Results for single layers: mean nearest-neighbour distance and in-plane Young's modulus

The table below lists the mean nearest-neighbour distance and in-plane Young's modulus of 8 single layers, calculated with GFN1-xTB in tblite 0.8.0.

```json
[
  {"crystal": "ZrSeS", "mean nearest-neighbour distance (Å)": 2.5766, "in-plane Young's modulus (N/m)": 45},
  {"crystal": "PtSe2", "mean nearest-neighbour distance (Å)": 2.5385, "in-plane Young's modulus (N/m)": 46},
  {"crystal": "Ge", "mean nearest-neighbour distance (Å)": 2.3541, "in-plane Young's modulus (N/m)": 49},
  {"crystal": "Mo2Se3S", "mean nearest-neighbour distance (Å)": 2.5120, "in-plane Young's modulus (N/m)": 75},
  {"crystal": "MoS2", "mean nearest-neighbour distance (Å)": 2.4596, "in-plane Young's modulus (N/m)": 79},
  {"crystal": "WSe2", "mean nearest-neighbour distance (Å)": 2.5234, "in-plane Young's modulus (N/m)": 107},
  {"crystal": "GeC", "mean nearest-neighbour distance (Å)": 1.8917, "in-plane Young's modulus (N/m)": 116},
  {"crystal": "BAs", "mean nearest-neighbour distance (Å)": 1.9330, "in-plane Young's modulus (N/m)": 121}
]
```

There was a general trend in the table for the in-plane Young's modulus to be lower when the mean nearest-neighbour distance was larger. An exception to this was found in WSe2 compared with Ge: 2.5234 Å against 2.3541 Å for the mean nearest-neighbour distance, which is larger for WSe2, but 107 N/m against 49 N/m for the in-plane Young's modulus, which is higher for WSe2.